### Crystals of space group R32: calculated lattice parameter c, volume per atom and density

We compute the lattice parameter c, volume per atom and density of 12 crystals of space group R32 with PET-MAD-S 1.6+D3(BJ), using UPET 0.3.1, and collect the results in the table below. We derive the mean atomic mass from each formula, independently of the calculations.

| crystal | c (Å) | mean atomic mass (u) | volume per atom (Å³) | density (g/cm³) |
|---|---|---|---|---|
| ScB5N6 | 18.91 | 15 | 9.665 | 2.62 |
| LaYAl2O6 | 12.86 | 38 | 10.412 | 6.03 |
| GaInO3 | 13.87 | 47 | 11.058 | 6.98 |
| KLiTa2O6 | 13.73 | 50 | 11.914 | 7.02 |
| ScInO3 | 14.42 | 42 | 12.129 | 5.69 |
| Sc2TiPbO6 | 14.09 | 44 | 12.607 | 5.81 |
| CdSnO3 | 14.36 | 56 | 12.788 | 7.25 |
| BaZr3O6 | 13.76 | 51 | 13.597 | 6.19 |
| BaLa2TiO6 | 15.92 | 56 | 17.578 | 5.28 |
| AlInS3 | 16.90 | 48 | 19.411 | 4.07 |
| GaInS3 | 17.02 | 56 | 19.887 | 4.69 |
| CaHfS3 | 17.86 | 63 | 23.074 | 4.53 |

The volume per atom ranges from 9.665 Å³ for ScB5N6 to 23.074 Å³ for CaHfS3. A larger volume per atom mostly goes with a higher mean atomic mass in this set. Compared with CdSnO3, AlInS3 has a larger volume per atom (19.411 Å³ against 12.788 Å³), yet a lower mean atomic mass (48 u against 56 u), contrary to the trend. Averaged over the 3 crystals that contain sulfur, the volume per atom is 20.791 Å³. The other crystals give a mean of 12.416 Å³.